# Crystals that contain oxygen: maximum zone-centre phonon frequency without LO shift, volume per atom, minimum optical phonon frequency and formation energy

Below are 6 crystals that contain oxygen. For each, the maximum zone-centre phonon frequency without LO shift, volume per atom, minimum optical phonon frequency and formation energy are given. The values come from SevenNet-l3i5 calculations in SevenNet.

| crystal | structure | max. phonon at Γ, no LO shift (cm⁻¹) | volume per atom (Å³) | min. optical phonon at Γ (cm⁻¹) | formation energy (eV/atom) |
|---|---|---|---|---|---|
| NaLiBi2O6 | R3 | 592 | 14.09 | 83.2 | −1.174 |
| ZrNb3O8 | Cm | 779 | 14.47 | 48.9 | −2.587 |
| CaSn2PbO6 | P4mm | 677 | 14.04 | −42.1 | −1.731 |
| BaRu2PbO6 | I-42m | 531 | 13.09 | −54.6 | −1.313 |
| ScNbO4 | P-4m2 | 628 | 10.94 | −168.3 | −2.844 |
| LuAl2GaO6 | P4/mmm | 881 | 9.82 | −348.6 | −2.353 |

There is a positive tendency. Where the volume per atom is larger, the minimum optical phonon frequency is mostly higher too. Compare ZrNb3O8 and NaLiBi2O6. The volume per atom of ZrNb3O8 is larger: 14.47 Å³ against 14.09 Å³. But its minimum optical phonon frequency is lower: 48.9 cm⁻¹ against 83.2 cm⁻¹. ZrNb3O8 has the largest volume per atom in the table, 14.47 Å³. LuAl2GaO6 has the smallest volume per atom, 9.82 Å³. Negative values in the table are imaginary frequencies. Where one appears, the structure is not stable as given. Whether each crystal can be made remains open. Some appear only on paper.